Crystals of space group Pn-3m: elastic constant C11 and lattice parameter a

Listed here are elastic constant C11 and lattice parameter a for 6 crystals of space group Pn-3m. They were obtained from calculations with UPET at the PET-OMAD-S+D3(BJ) level.

| crystal | C11 (GPa) | a (Å) |
|---|---|---|
| Na2O | 41.55 | 4.940 |
| Cu2Se | 54.20 | 5.083 |
| Cu2S | 72.73 | 4.820 |
| Ag2O | 88.74 | 4.662 |
| Au2O | 116.15 | 4.640 |
| Cu2O | 136.91 | 4.186 |

Crystals with a higher elastic constant C11 tend to have a smaller lattice parameter a, though not in every case. A counterexample is Cu2Se against Na2O: its elastic constant C11 is higher (54.20 GPa against 41.55 GPa), but its lattice parameter a of 5.083 Å is larger than the 4.940 Å of Na2O. Cu2Se has the largest lattice parameter a in this set (5.083 Å). The smallest value is that of Cu2O (4.186 Å).